For 10 crystals of space group Cmm2, volume per atom and lattice parameter b were computed using LDA in SIESTA, and the results are collected below.

| crystal | volume per atom (Å³) | b (Å) |
|---|---|---|
| ZrSiGe2O8 | 9.8 | 6.3751 |
| TiIr2WO8 | 10.5 | 6.6523 |
| Hf2TiNbO8 | 11.5 | 6.6915 |
| FeCo2Ni2W3 | 12.0 | 7.2551 |
| Ta2WMoSi8 | 13.6 | 7.9212 |
| Nb2WMoSi8 | 13.7 | 7.9481 |
| Hf2WMoSi8 | 14.3 | 8.1175 |
| Zr2TiTa5Si4 | 16.0 | 8.8245 |
| Zn2Cd3Hg3Se8 | 26.4 | 8.4309 |
| Zn2Hg3Pb3Se8 | 30.0 | 8.8481 |

Sorting by lattice parameter b puts the crystals roughly, but not strictly, in order of rising volume per atom. Compare Zr2TiTa5Si4 with Zn2Cd3Hg3Se8. The lattice parameter b of Zr2TiTa5Si4 is 8.8245 Å, that of Zn2Cd3Hg3Se8 8.4309 Å, and yet the volume per atom of Zr2TiTa5Si4 (16.0 Å³) is smaller than that of Zn2Cd3Hg3Se8 (26.4 Å³).